PBE calculations in Quantum ESPRESSO gave the band gap and formation energy listed here for 15 crystals of space group C2/m that contain sulfur.

| crystal | band gap (eV) | formation energy (eV/atom) |
|---|---|---|
| Ti2FeS4 | 0.00 | -1.1473 |
| Ba2YCu5S6 | 0.91 | -1.1156 |
| Pb5SeS4 | 0.48 | -0.5575 |
| Cu2SO5 | 0.00 | -0.8927 |
| Co3Bi2S2 | 0.00 | -0.2139 |
| AgAu3S2 | 0.22 | 0.0942 |
| Pb4TeS3 | 0.60 | -0.4938 |
| Ti2WSnS8 | 0.00 | -0.8419 |
| FeCo2S4 | 0.00 | -0.4068 |
| RbAu3S2 | 1.29 | -0.3295 |
| BiSbTe2S | 0.43 | -0.1782 |
| TaPb2BiS6 | 0.51 | -0.5458 |
| CdSbS2Br | 1.54 | -0.5484 |
| Ta2S5 | 0.00 | -0.6971 |
| Pb2BiAsS6 | 0.00 | -0.1188 |

The formation energy hardly separates Pb5SeS4 (-0.5575 eV/atom) from CdSbS2Br (-0.5484 eV/atom), but the band gap does: 0.48 eV against 1.54 eV. In this table, formation energy and band gap show no clear relation.

Calculations of this kind leave open whether all these crystals can be made. Some are known only on paper.